We ran PET-OMat-S calculations in UPET 0.3.1 for 18 crystals of space group Pmmm. The table gives the resulting volume per atom and density for each of them.

| crystal | volume per atom (Å³) | density (g/cm³) |
|---|---|---|
| TiVGe2 | 15.38 | 6.6 |
| CaLaSn5Pb | 28.11 | 7.2 |
| Ta3NbW4 | 17.11 | 16.6 |
| MnFeCoPt | 11.54 | 13.1 |
| Ti2SiGe | 15.46 | 5.3 |
| CuRh3 | 13.57 | 11.4 |
| HfSn3O8 | 12.66 | 7.2 |
| Sc4AlInOs2 | 18.93 | 7.7 |
| TiVSi2 | 13.81 | 4.7 |
| Cd2Ge2Te3Se | 26.94 | 6.4 |
| Al4NiCu2Ir | 13.11 | 7.7 |
| CoRuWMo | 14.00 | 13.0 |
| ZrNbSiGe | 17.68 | 6.7 |
| TaVSi2 | 14.42 | 8.3 |
| TiPdSi2 | 14.27 | 6.1 |
| ZrTi2PdSi4 | 15.49 | 5.4 |
| Co2Ni3Pt3 | 12.77 | 14.3 |
| Ti2TaNbO8 | 11.49 | 6.0 |

There is no clear connection between the density and the volume per atom of these crystals. Density is the mean atomic mass divided by the volume per atom. With the mass in u and the volume in Å³, multiply the result by 1.6605 to get g/cm³.